Here we compare 15 crystals of space group R3m in terms of their elastic constant C13 and Debye temperature. The values were computed with PBEsol, using the unnamed plane-wave code.

| crystal | C13 (GPa) | elastic Debye temperature (K) |
|---|---|---|
| TiWN | 205.5 | 408.7 |
| ZnGaIn3CdO8 | 101.6 | 403.6 |
| AlIn3N4 | 88.0 | 426.6 |
| Ti7VC4 | 66.3 | 551.1 |
| Zn3Hg2SeS4 | 46.3 | 234.6 |
| CuSiAsS | 44.4 | 387.8 |
| Al5As3P2 | 41.3 | 428.7 |
| AlGa3Cd4As4S4 | 39.5 | 282.9 |
| Hg5Te2Se3 | 32.9 | 139.8 |
| MgCd4Te3Se2 | 30.5 | 171.7 |
| Ge4TeSe3 | 29.6 | 265.0 |
| Cd3Hg2Te5 | 28.1 | 149.5 |
| CdTe | 27.9 | 159.1 |
| Ga2In5Sb7 | 25.5 | 205.5 |
| RbLuAsI | 15.7 | 173.0 |

The elastic constant C13 spans a range from 15.7 GPa for RbLuAsI to 205.5 GPa for TiWN. There is a general tendency for the Debye temperature to be higher where the elastic constant C13 is higher. The tendency breaks down for Hg5Te2Se3 and Ga2In5Sb7: Hg5Te2Se3 has the higher elastic constant C13 of the two (32.9 GPa against 25.5 GPa), yet its Debye temperature (139.8 K) is lower than that of Ga2In5Sb7 (205.5 K). Another case is TiWN compared with Ti7VC4. Although TiWN has a higher elastic constant C13 (205.5 GPa versus 66.3 GPa), its Debye temperature (408.7 K) is lower than that of Ti7VC4 (551.1 K).